Below are 9 hydrogen interstitials with their defect formation energy and density of states near the Fermi level. All values were calculated in VASP at the PBEsol level.

```
crystal  crystal structure                                                                      defect  defect formation energy (eV)  DOS within 0.4 eV of the Fermi level (states/eV per atom)
La5Sb3            P6_3/mcm                                            H interstitial, cell of 33 atoms                         -1.00                                                       0.91
RuO2              P4_2/mnm                                            H interstitial, cell of 25 atoms                         -0.22                                                       0.60
Al4CuRu               I422                                            H interstitial, cell of 25 atoms                          0.16                                                       0.45
NbMoN2               P-6m2                                            H interstitial, cell of 37 atoms                          1.31                                                       0.42
TaWMoP3               P3m1                                            H interstitial, cell of 25 atoms                          0.12                                                       0.40
ZrN              rock salt                                            H interstitial, cell of 33 atoms                          1.35                                                       0.30
LiHg3             P6_3/mmc  H interstitial, +1.2% biaxial strain in the (0001) plane, cell of 25 atoms                          1.20                                                       0.28
Ge                 diamond                                            H interstitial, cell of 33 atoms                          1.45                                                       0.13
ScN                 I4/mmm   H interstitial, +1.6% biaxial strain in the (001) plane, cell of 33 atoms                          0.67                                                       0.07
```

Range of defect formation energy: from -1.00 eV for the H interstitial in La5Sb3 up to 1.45 eV for the H interstitial in Ge. Most crystals with a higher defect formation energy have a lower density of states near the Fermi level, but the trend is not strict. The H interstitial in ZrN goes against this: its defect formation energy is higher than that of the H interstitial in ScN (1.35 eV against 0.67 eV), yet its density of states near the Fermi level of 0.30 states/eV per atom is higher than the 0.07 states/eV per atom of the H interstitial in ScN. For the 3 entries that contain nitrogen, the mean defect formation energy comes to 1.11 eV, against 0.28 eV for the others. Note on defects: neutral, and energies for atoms swapped with the pure elements.